# Minimum direct gaps, crystals of three elements

Listed below are 9 crystals of three elements. Their minimum direct gaps were calculated in VASP 6.6.1 with PBEsol. Before these calculations, all structures were relaxed with PBE. Mean atomic mass comes from the formula alone.

| crystal | structure | mean atomic mass (u) | minimum direct gap (eV) |
|---|---|---|---|
| Sc3GaN4 | P-6m2 | 32.58 | 1.18 |
| SiPbC2 | P3m1 | 64.83 | 0.30 |
| CrFeO3 | R32 | 31.17 | 0.37 |
| ZnHgS2 | Cm | 82.52 | 0.37 |
| La4Se3N2 | Pnnm | 91.17 | 1.37 |
| Ca3Br4F2 | I4/mmm | 53.09 | 4.07 |
| LuScS3 | R-3c | 63.22 | 1.58 |
| ZrTiO4 | P2_1 | 33.85 | 2.62 |
| SiCO4 | P4/nbm | 17.35 | 1.17 |

No clear link between minimum direct gap and mean atomic mass appears here. Of all entries, Ca3Br4F2 has the largest minimum direct gap and SiPbC2 the smallest minimum direct gap, with 4.07 eV and 0.30 eV.